**Crystals of space group R3m compared by density of states near the Fermi level and Fermi velocity**

What follows is a table of 12 crystals of space group R3m, each given with its density of states near the Fermi level and Fermi velocity. None of these figures was measured: they come from calculations with LDA, carried out in GPAW. The atomic positions and cell shapes come from a prior relaxation at the PBE+D3(BJ) level.

| crystal | DOS within 0.2 eV of the Fermi level (states/eV per atom) | mean Fermi velocity (×10⁵ m/s) |
|---|---|---|
| Pt2TeS | 0.5 | 6.547 |
| SnSeS | 0.3 | 5.900 |
| GaAgTeSe | 0.7 | 4.642 |
| TaAsCl | 0.5 | 3.592 |
| MoAsI | 0.2 | 3.534 |
| SnPbBi2 | 0.4 | 3.476 |
| ZnSiCS | 0.2 | 3.411 |
| AlCuBrN | 0.4 | 3.222 |
| ReTeS | 0.8 | 2.965 |
| AlAuBrN | 0.4 | 2.948 |
| TiTeSe | 0.6 | 1.912 |
| ZrSeS | 0.2 | 1.839 |

Of all the entries, Pt2TeS shows the highest Fermi velocity and ZrSeS the lowest: 6.547 ×10⁵ m/s against 1.839 ×10⁵ m/s. In this table, the density of states near the Fermi level and the Fermi velocity show no clear relation to each other.